# Table of formation energy and density of states at the Fermi level for crystals that contain nitrogen

The following table contains calculated values: the formation energy and density of states at the Fermi level of 6 crystals that contain nitrogen, obtained with LDA in GPAW. The mean atomic mass is not a result of the calculations. It follows directly from the chemical formula.

```
crystal    structure  formation energy (eV/atom)  mean atomic mass (u)  DOS at the Fermi level (states/eV per atom)
ZrN      zinc blende                       -1.75                  52.6                                        0.345
ZrNbN2        P4/mmm                       -1.81                  53.0                                        0.405
HfNbN2          P3m1                       -1.30                  74.9                                        0.749
ZrN        rock salt                       -2.20                  52.6                                        0.318
NbMoN2          P3m1                       -0.80                  54.2                                        0.612
TiNbN2          P3m1                       -1.36                  42.2                                        0.684
```

The density of states at the Fermi level ranges from 0.318 states/eV per atom for ZrN (rock salt) to 0.749 states/eV per atom for HfNbN2. On the whole, the crystals with the higher formation energy are also those with the higher density of states at the Fermi level. Not every pair follows this pattern. For ZrN (zinc blende) the formation energy is -1.75 eV/atom and for ZrNbN2 it is -1.81 eV/atom, so ZrN (zinc blende) has the higher formation energy, yet the density of states at the Fermi level of ZrN (zinc blende), 0.345 states/eV per atom, is lower than the 0.405 states/eV per atom of ZrNbN2. For the 3 crystals that contain zirconium, the density of states at the Fermi level averages 0.356 states/eV per atom, against 0.682 states/eV per atom for the other crystals.